Below are band gap, effective hole mass and effective electron mass for 11 crystals that contain tin. These are calculated values, obtained with r2SCAN in VASP. Before these calculations, all structures had been relaxed with rev-vdW-DF2.

```
crystal      structure  band gap (eV)  hole mass (mₑ)  electron mass (mₑ)
Ge3SnI8           P3m1          1.856           3.295                 0.3
SrSnO2          P2_1/m          1.979           3.077                 0.9
Ba3SnI8           P3m1          1.857           1.931                 0.5
GeSn7O8             Cm          1.587           0.978                 0.3
ZrSn2S6          P-3m1          1.264           0.894                 0.6
ZnSnS2             R3m          1.140           0.663                 0.4
Ge3SnS4             Pm          1.109           0.455                 0.3
Ge7SnSe8            Cm          0.855           0.370                 0.2
Sn8Se3S5            Cm          0.862           0.304                 0.2
Sn8Se5S3            Cm          0.839           0.257                 0.2
Sn2Pb2Te3Se         Pm          0.558           0.223                 0.2
```

Crystals with a larger band gap mostly have a larger effective hole mass as well. The tendency does not hold for SrSnO2 and Ge3SnI8. Here SrSnO2 has the larger band gap, 1.979 eV against 1.856 eV, but a smaller effective hole mass, 3.077 mₑ against 3.295 mₑ. Of all crystals listed, SrSnO2 has the largest band gap (1.979 eV) and Sn2Pb2Te3Se the smallest (0.558 eV).